### Point defects in crystals that contain vanadium: distance to the site's neighbours and density of states near the Fermi level

I ran 11 point defects in crystals that contain vanadium through VASP at the PBEsol level. The table gives their distance to the site's neighbours and density of states near the Fermi level.

```
crystal    crystal structure                                            defect  mean distance to neighbours (Å)  DOS within 0.4 eV of the Fermi level (states/eV per atom)
VNi2                    Immm   20% Nb, −0.5% biaxial strain in the (100) plane                           2.5525                                                       0.85
VO                 rock salt                        Mo-doped, cell of 32 atoms                           2.1429                                                       0.66
VSe2                       –                                   8.33% Nb, sheet                           2.5569                                                       0.59
VC                 rock salt                        Zr-doped, cell of 32 atoms                           2.1671                                                       0.53
Hf2Ti2VN5               I4mm                                             20% C                           2.1802                                                       0.50
TaVC2                 P4/mmm                         N-doped, cell of 32 atoms                           2.2069                                                       0.49
VMoN2                   P3m1                                            25% Fe                           2.1174                                                       0.46
TiVCN                    R3m                                             25% O                           2.1893                                                       0.36
VAlC2                   P3m1  12.5% Zn, +2% biaxial strain in the (0001) plane                           2.1327                                                       0.35
VAl3                  I4/mmm                                            20% Cr                           2.7231                                                       0.34
Hf2Ta2VC5                R3m                                           6.67% N                           2.2689                                                       0.31
```

Of all these crystals, VNi2 with 20% Nb has the highest density of states near the Fermi level and Hf2Ta2VC5 with 6.67% N the lowest. The values are 0.85 states/eV per atom and 0.31 states/eV per atom. Sorting by distance to the site's neighbours doesn't put the densities of states near the Fermi level in any clear order. Of these crystals, 5 contain carbon. Their mean density of states near the Fermi level is 0.41 states/eV per atom, against 0.57 states/eV per atom for the rest. Mo-doped VO and VAlC2 with 12.5% Zn are close in distance to the site's neighbours (2.1429 Å, 2.1327 Å) but not in density of states near the Fermi level (0.66 states/eV per atom, 0.35 states/eV per atom).